A worked example: distance to the site's neighbours, substitution energy and change in volume per atom in silicon-doped crystals

We calculated the distance to the site's neighbours, substitution energy and change in volume per atom of 13 silicon-doped crystals with PET-OMAD-S, running the calculations in UPET 0.3.1. The table gathers the results.

```
crystal,crystal structure,defect,mean distance to neighbours (Å),substitution energy (eV),change in volume (%)
ScNi2Sb,Heusler,"Si-doped, cell of 32 atoms",2.464,-0.639,-1.59
GaCuSe2,I-42d,"Si-doped, cell of 32 atoms",2.348,1.236,-0.30
AgAsPI,Pmm2,"Si-doped, cell of 32 atoms",2.311,0.377,-0.36
YAl2Ge2,P-3m1,"Si-doped, cell of 30 atoms",2.498,0.123,-0.34
Al3NiCu,P3m1,"Si-doped, cell of 30 atoms",2.632,0.393,-0.60
Al2O3,C2/m,"Si-doped, cell of 30 atoms",1.829,2.510,-1.04
TaNbAsP,Imm2,"Si-doped, cell of 36 atoms",2.574,0.532,-0.19
PtBiSb,R3,"Si-doped, cell of 24 atoms",2.536,0.282,-1.70
AlGaAu,I-4m2,"Si-doped, +4.5% biaxial strain in the (001) plane, cell of 24 atoms",2.865,0.417,-0.55
AlRu,CsCl type,"Si-doped, cell of 32 atoms",2.517,-0.647,-0.56
LiMgSb,half-Heusler,"Si-doped, cell of 24 atoms",2.682,1.791,-1.73
AlGaIn2Sb4,P-4m2,"Si-doped, cell of 32 atoms",2.634,0.780,-0.29
Ga2In2AsP3,R3m,"Si-doped, cell of 32 atoms",2.442,1.234,0.35
```

Of all the crystals listed, Si-doped Al2O3 has the highest substitution energy and Si-doped AlRu the lowest substitution energy, with 2.510 eV and -0.647 eV. Knowing the change in volume per atom of a crystal in this table tells you little about its substitution energy. A close match in change in volume per atom does not mean a close match in substitution energy. With -1.70 % and -1.73 %, Si-doped PtBiSb and Si-doped LiMgSb are nearly equal in change in volume per atom, yet their substitution energy is 0.282 eV and 1.791 eV.